We calculated the ionisation energy, band gap and electron affinity of 7 sheets that contain indium. The method was PBE+D3, and the program was CP2K 2026.2. The geometries used here come from an earlier relaxation with PBE+D3(BJ).

```
crystal	form	ionisation energy (eV)	band gap (eV)	electron affinity (eV)
InTe	single layer	5.47	1.641	3.826
GaInS2	2 layers	6.02	1.524	4.493
InSe	3 layers	5.46	0.816	4.640
In2Sb2Te3Se3	2 layers	5.36	0.365	4.999
InCuP2Se6	2 layers	5.77	0.753	5.019
InClO	single layer	7.73	2.647	5.086
In2S3	single layer	6.92	1.084	5.832
```

Sorting by ionisation energy roughly sorts the crystals by band gap as well. Where the ionisation energy is higher, the band gap is usually larger. The trend does not hold for In2S3 and InTe. In2S3 has a higher ionisation energy than InTe (6.92 eV and 5.47 eV). Its band gap of 1.084 eV is still smaller than the 1.641 eV of InTe. The ionisation energy of InClO is the highest in this set, at 7.73 eV. At the other end, In2Sb2Te3Se3 has an ionisation energy of 5.36 eV.